**Calculated Young's modulus, Poisson's ratio and volume per atom of crystals that contain zinc**

The table below lists the Young's modulus, Poisson's ratio and volume per atom of 11 crystals that contain zinc, as I calculated them with PET-MAD-S 1.6 in UPET.

| crystal | structure | Young's modulus (GPa) | Poisson's ratio | volume per atom (Å³) |
|---|---|---|---|---|
| RbK3ZnP2 | R3m | 20 | 0.3143 | 35.181 |
| RbZnBi | P4/nmm | 29 | 0.2426 | 33.122 |
| Zn2Sn | antifluorite | 29 | 0.4165 | 21.291 |
| ZnPtSe2 | C2/m | 52 | 0.3387 | 20.583 |
| Zn5CdTe5S | P3m1 | 57 | 0.3014 | 28.015 |
| Zn3As2P4 | P-43m | 58 | 0.3641 | 19.883 |
| Zn2AlAgSe2S2 | Fmm2 | 64 | 0.3320 | 21.969 |
| Zn4HgS5 | R3m | 74 | 0.3236 | 20.756 |
| ZnSnAs2 | P3m1 | 77 | 0.2686 | 25.455 |
| ZnAgPt2 | Pmmm | 114 | 0.3792 | 15.354 |
| ZnGeN2 | R-3m | 266 | 0.2971 | 9.489 |

In this table the highest Young's modulus belongs to ZnGeN2, with 266 GPa, and the lowest Young's modulus to RbK3ZnP2, with 20 GPa. Crystals with a larger volume per atom mostly have a lower Young's modulus. I note ZnSnAs2 and ZnPtSe2 as one departure from the rule. The volume per atom of ZnSnAs2 (25.455 Å³) is larger than that of ZnPtSe2 (20.583 Å³), and still its Young's modulus, 77 GPa, is higher than 52 GPa.